The table lists the distance to the site's neighbours and change in volume per atom of 11 point defects in crystals that contain rubidium, calculated with PET-OMat-S in UPET.

| crystal | crystal structure | defect | mean distance to neighbours (Å) | change in volume (%) |
|---|---|---|---|---|
| Rb3NbO8 | I-42m | F-doped, cell of 24 atoms | 2.119 | 4.76 |
| RbZnF3 | cubic perovskite | Cd-doped, cell of 40 atoms | 2.234 | 2.98 |
| Rb2MgF4 | I4/mmm | Au-doped, cell of 35 atoms | 2.302 | 4.98 |
| RbVCl3 | P6_3/mmc | 8.33% S | 2.346 | -0.77 |
| Rb2KFeF6 | Fm-3m | Sr-doped, cell of 40 atoms | 2.443 | -1.12 |
| Rb2TeSe4 | C2/m | 25% Nb | 2.564 | 3.35 |
| Rb2Sn2O3 | R-3m | Ca-doped, cell of 28 atoms | 2.717 | -0.54 |
| RbClO3 | R3m | 25% Sr | 2.925 | -7.20 |
| RbSn2AsBr2 | P-6m2 | Se-doped, cell of 24 atoms | 3.286 | -0.17 |
| RbBr | rock salt | 25% S | 3.497 | -1.16 |
| Rb2Ca2SbAs | P4mm | Eu-doped, +1.5% biaxial strain in the (001) plane, cell of 24 atoms | 4.129 | -1.55 |

- A larger change in volume per atom is, for most entries, accompanied by a smaller distance to the site's neighbours.
- One exception concerns Se-doped RbSn2AsBr2 and Sr-doped Rb2KFeF6. The change in volume per atom is larger for Se-doped RbSn2AsBr2 (-0.17 %) than for Sr-doped Rb2KFeF6 (-1.12 %), whereas the distance to the site's neighbours is larger for Se-doped RbSn2AsBr2 (3.286 Å) than for Sr-doped Rb2KFeF6 (2.443 Å).
- The comparison of Rb2TeSe4 with 25% Nb with RbVCl3 with 8.33% S also departs from the trend. Although the change in volume per atom of Rb2TeSe4 with 25% Nb is larger (3.35 % compared with -0.77 %), its distance to the site's neighbours of 2.564 Å is larger than the 2.346 Å found for RbVCl3 with 8.33% S.